# Crystals of space group C2/m: calculated mean nearest-neighbour distance, Debye temperature and longitudinal speed of sound

The following table gives the mean nearest-neighbour distance, Debye temperature and longitudinal speed of sound of 17 crystals of space group C2/m, as calculated with PET-OMat-S+D3(BJ) in UPET 0.3.1.

| crystal | mean nearest-neighbour distance (Å) | elastic Debye temperature (K) | longitudinal speed of sound (km/s) |
|---|---|---|---|
| Sc6AlInN8 | 2.1704 | 802 | 9.0 |
| YSc2N3 | 2.2740 | 762 | 8.7 |
| Y2ScAlN4 | 2.2406 | 667 | 8.0 |
| YAlInN3 | 2.1997 | 596 | 7.1 |
| Y2ScInN4 | 2.3265 | 578 | 7.1 |
| K2MgFeF6 | 2.1782 | 419 | 5.5 |
| K2MgMnF6 | 2.1901 | 403 | 5.4 |
| Ag2BiPS4 | 2.5990 | 236 | 4.0 |
| Ag2BiSbS4 | 2.7415 | 225 | 3.9 |
| RbKLa2Se4 | 3.0983 | 217 | 3.6 |
| Rb4PdPtC4 | 2.1580 | 216 | 3.6 |
| BaSe3 | 2.8059 | 214 | 3.6 |
| Sb4Te3S3 | 2.7744 | 194 | 3.1 |
| Sr2P2CCl2 | 2.3658 | 185 | 3.9 |
| Sb2TeSe2 | 2.8692 | 184 | 3.1 |
| Sb2TeSeS | 2.8279 | 182 | 3.0 |
| In2IBr | 3.1398 | 125 | 2.3 |

Among these crystals, In2IBr had the lowest Debye temperature (125 K) and Sc6AlInN8 the highest (802 K). In most cases, a higher Debye temperature was accompanied by a higher longitudinal speed of sound. A comparison of RbKLa2Se4 and Sr2P2CCl2 gave a contrary result: RbKLa2Se4 had a higher Debye temperature (217 K, against 185 K for Sr2P2CCl2), but its longitudinal speed of sound was lower (3.6 km/s, against 3.9 km/s). A mean Debye temperature of 681 K was found for the 5 crystals that contain nitrogen, and one of 233 K for the rest. These results did not settle which of the crystals could actually be made. Some of them were purely hypothetical.